## Crystals of space group Pm-3m that contain selenium: formation energy, volume per atom, band gap and density

The following table brings together 6 crystals of space group Pm-3m that contain selenium, with formation energy, volume per atom, band gap and density for each, as calculated with PBE in the program CP2K 2026.2.

| crystal | formation energy (eV/atom) | volume per atom (Å³) | band gap (eV) | density (g/cm³) |
|---|---|---|---|---|
| Ca4Te3Se | -1.77 | 31.24 | 1.740 | 4.1 |
| Sr4TeSe3 | -1.98 | 33.32 | 2.400 | 4.5 |
| Sr4Te3Se | -1.83 | 36.31 | 2.053 | 4.6 |
| Sn4TeSe3 | -0.37 | 29.46 | 0.000 | 5.9 |
| Ge4Te3Se | -0.13 | 26.30 | 0.000 | 5.9 |
| Sn4Te3Se | -0.30 | 32.14 | 0.000 | 6.0 |

Broadly speaking, a higher formation energy goes hand in hand with a smaller band gap in this table.